**Crystals of space group P3m1: maximum zone-centre phonon frequency without LO shift, volume per atom and minimum optical phonon frequency**

Each row of the table is one of 8 crystals of space group P3m1, and the columns give the maximum zone-centre phonon frequency without LO shift, volume per atom and minimum optical phonon frequency. These numbers were not measured but calculated, with r2SCAN+D3(BJ) in GPAW 26.7.0.

| crystal | max. phonon at Γ, no LO shift (cm⁻¹) | volume per atom (Å³) | min. optical phonon at Γ (cm⁻¹) |
|---|---|---|---|
| LiInS2 | 425.3 | 22.387 | 58.63 |
| Mg3HgSe2S2 | 375.2 | 24.972 | 28.50 |
| GaIn3Se4 | 267.3 | 28.171 | 18.44 |
| Zn3HgSe2S2 | 334.3 | 22.288 | 26.63 |
| AlGaInSb3 | 324.4 | 30.539 | 26.08 |
| Mo2Se3S | 436.9 | 19.721 | 28.06 |
| W2Te2SeS | 395.0 | 22.075 | 23.08 |
| LaInTe3 | 189.6 | 38.094 | 24.37 |

There is a tendency in the table: where the maximum zone-centre phonon frequency without LO shift is higher, the volume per atom is usually smaller. It is a tendency, not a strict law, so some crystals may not follow it. We can see an exception when we compare LiInS2 with Zn3HgSe2S2. LiInS2 has the higher maximum zone-centre phonon frequency without LO shift (425.3 cm⁻¹ against 334.3 cm⁻¹), and yet its volume per atom of 22.387 Å³ is larger than the 22.288 Å³ of Zn3HgSe2S2.